Crystals that contain selenium: density and mean nearest-neighbour distance

For 9 crystals that contain selenium, the density and mean nearest-neighbour distance were calculated with PBEsol using the unnamed code. The results are given in the table.

| crystal | density (g/cm³) | mean nearest-neighbour distance (Å) |
|---|---|---|
| CaSeO4 (I4_1/a) | 4.1 | 1.79 |
| Mg2Cd2HgSe5 (C2) | 5.3 | 2.59 |
| CdPb6Se7 (R-3m) | 8.2 | 3.00 |
| ZnIn3Se3S (Pm-3m) | 6.3 | 2.81 |
| Cd6SeS5 (Cm) | 5.0 | 2.53 |
| GeSn2TeSe3 (P1) | 6.0 | 2.74 |
| BiSb3Te5Se (Cm) | 6.9 | 2.97 |
| Mg2GaCuSe4 (I-42m) | 4.4 | 2.45 |
| MgPbTeSe (R3m) | 6.8 | 2.91 |

The mean nearest-neighbour distance ranges from 1.79 Å for CaSeO4 to 3.00 Å for CdPb6Se7. Ranking the crystals by mean nearest-neighbour distance or by density gives identical sequences.